The table lists the calculated lattice parameter a and formation energy of 10 crystals of space group P2_1 that contain germanium, obtained with SevenNet-0 in SevenNet 0.13.0. These results say nothing about whether each crystal can be made, and some of them have only been proposed on paper.

```
crystal    a (Å)  formation energy (eV/atom)
PdRuGe2    5.044                      −0.392
GeSnO4     5.395                      −1.494
TiGeN2O    5.750                      −1.238
CoNiSiGe   4.569                      −0.384
SiGeO4     5.082                      −2.246
Ru2SiGe    4.811                      −0.512
Ni2SiGe    4.642                      −0.322
Mg2SiGeN4  5.451                      −0.919
Mn2SiGe    4.616                      −0.304
SiGeN2O    5.397                      −1.139
```

A higher formation energy mostly goes with a smaller lattice parameter a. Against this tendency, Mg2SiGeN4 has a higher formation energy than SiGeO4 (−0.919 eV/atom and −2.246 eV/atom) and still a larger lattice parameter a (5.451 Å and 5.082 Å). Of all entries, TiGeN2O has the largest lattice parameter a and CoNiSiGe the smallest lattice parameter a, with 5.750 Å and 4.569 Å.